Below are 16 films that contain gallium. The electron affinity, band gap, mean nearest-neighbour distance and ionisation energy shown for them are PBEsol results from VASP.

| crystal | crystal structure | film | electron affinity (eV) | band gap (eV) | mean nearest-neighbour distance (Å) | ionisation energy (eV) |
|---|---|---|---|---|---|---|
| GaN(10-10) | wurtzite | 13.8 Å | 4.13 | 1.6 | 1.901 | 5.761 |
| AlGaSi2O7(001) | – | 9 Å, Ga at the surface | 2.77 | 4.0 | 1.651 | 6.784 |
| Al2Ga2SiO8(001) | C2/m | 7.4 Å | 5.02 | 1.7 | 1.800 | 6.679 |
| AlGaCu2O4(001) | Pnnm | 7.3 Å | 3.73 | 1.0 | 1.842 | 4.761 |
| AlGa4N5(100) | I-4 | 3.5 Å | 4.30 | 1.0 | 1.888 | 5.338 |
| Al5GaO9(0001) | – | 13 Å, Ga at the surface | 2.34 | 4.0 | 1.833 | 6.339 |
| Ga3SbAsP(010) | Imm2 | 8.1 Å | 4.08 | 0.6 | 2.429 | 4.655 |
| Ga3As2P(100) | Imm2 | 3.9 Å | 3.74 | 1.6 | 2.336 | 5.332 |
| AlGa2Sb3(100) | Imm2 | 4.3 Å | 3.85 | 1.1 | 2.609 | 4.932 |
| AlGa4As3P2(11-20) | R3m | 5.9 Å | 5.00 | 0.2 | 2.383 | 5.221 |
| Ga3AlN4(010) | Cm | 7.9 Å | 3.88 | 1.9 | 1.874 | 5.821 |
| Al2GaInP4(010) | Cm | 3.9 Å | 3.81 | 2.0 | 2.318 | 5.776 |
| Ga5As2P3(100) | C2 | 8.7 Å | 4.02 | 0.9 | 2.418 | 4.920 |
| AlGaO3(0001) | R-3 | 17.7 Å | 2.88 | 3.8 | 1.868 | 6.657 |
| AlGa2Sb2P(11-20) | P3m1 | 8.4 Å | 4.15 | 0.7 | 2.497 | 4.874 |
| Sc2GaN3(010) | Immm | 8.9 Å | 3.23 | 0.9 | 2.150 | 4.081 |

The mean nearest-neighbour distance and the band gap tend to go opposite ways. A larger mean nearest-neighbour distance usually comes with a smaller band gap. There can be exceptions. Al2GaInP4(010) and AlGaCu2O4(001) break the pattern. The mean nearest-neighbour distance of Al2GaInP4(010) is larger: 2.318 Å against 1.842 Å. But its band gap is larger: 2.0 eV against 1.0 eV. In the table, AlGa2Sb3(100) has the largest mean nearest-neighbour distance. That value is 2.609 Å. At the other end sits AlGaSi2O7(001), with 1.651 Å.